The table lists the elastic constant C44 and lattice parameter a of 7 crystals of space group I422 that contain copper, calculated with PET-OMat-S in UPET.

| crystal | C44 (GPa) | a (Å) |
|---|---|---|
| Al4CuRh | 22.84 | 5.98 |
| Al4CuRu | 41.93 | 6.00 |
| Ga4CuIr | 20.54 | 6.09 |
| Al4CuAu | 14.42 | 6.17 |
| In4NiCu | 12.10 | 6.56 |
| In4CuPd | 9.10 | 6.70 |
| In4CuAu | 1.18 | 6.89 |

A higher elastic constant C44 is, for most entries, accompanied by a smaller lattice parameter a. The trend does not hold for Al4CuRu and Al4CuRh. Although the elastic constant C44 of Al4CuRu, 41.93 GPa, is higher than that of Al4CuRh, 22.84 GPa, the lattice parameter a of Al4CuRu (6.00 Å) is larger than that of Al4CuRh (5.98 Å).